For 9 crystals that contain oxygen, maximum atomic spin moments were calculated with PBEsol+U using FLEUR and are tabulated below. Structures were relaxed beforehand with PBE. The mean atomic mass requires no calculation, only the formula.

```
crystal	structure	max. spin moment of an atom (μB)	mean atomic mass (u)
Na2TiNiO4	P2/m	1.740	27.07
VO	R-3m	2.339	33.47
Co3O4	Fd-3m	2.985	34.40
MnO	R-3m	4.506	35.47
NiO	R-3m	1.694	37.35
Sr2MnSnO6	P-3m1	2.892	44.49
TaVO4	R-3m	1.926	49.31
BaSrMnSnO6	P3m1	2.903	49.46
Ba2MnSnO6	P-3m1	2.913	54.43
```

The maximum atomic spin moment is largest for MnO (4.506 μB) and smallest for NiO (1.694 μB). The mean atomic mass does not follow the maximum atomic spin moment in any clear way here.